Here we compare mean nearest-neighbour distance and band gap for 6 crystals that contain sulfur. The values come from calculations with LDA, run in VASP. Unlike the other values, the mean atomic mass is not computed. It is read off the formula.

```
crystal	structure	mean nearest-neighbour distance (Å)	band gap (eV)	mean atomic mass (u)
SiPb3S8	R-3m	2.459	0.00	75.5
Zn2Cd4Te4SeS	C2	2.576	0.53	100.2
MoS2	P6_3/mmc	2.383	0.72	53.4
Na2SnBiAsS6	P3	2.548	0.83	58.3
SiGeS4	I4_1/a	2.157	0.95	38.2
MgZn3CdS5	R3m	2.326	1.63	49.3
```

In most cases, the mean atomic mass is lower when the band gap is larger. This is a tendency, not a law. One exception is Zn2Cd4Te4SeS compared with SiPb3S8. The band gap of Zn2Cd4Te4SeS is larger (0.53 eV against 0.00 eV). Its mean atomic mass, 100.2 u, is still higher than the 75.5 u of SiPb3S8. A known pattern: band gaps from LDA are usually smaller than in measurements.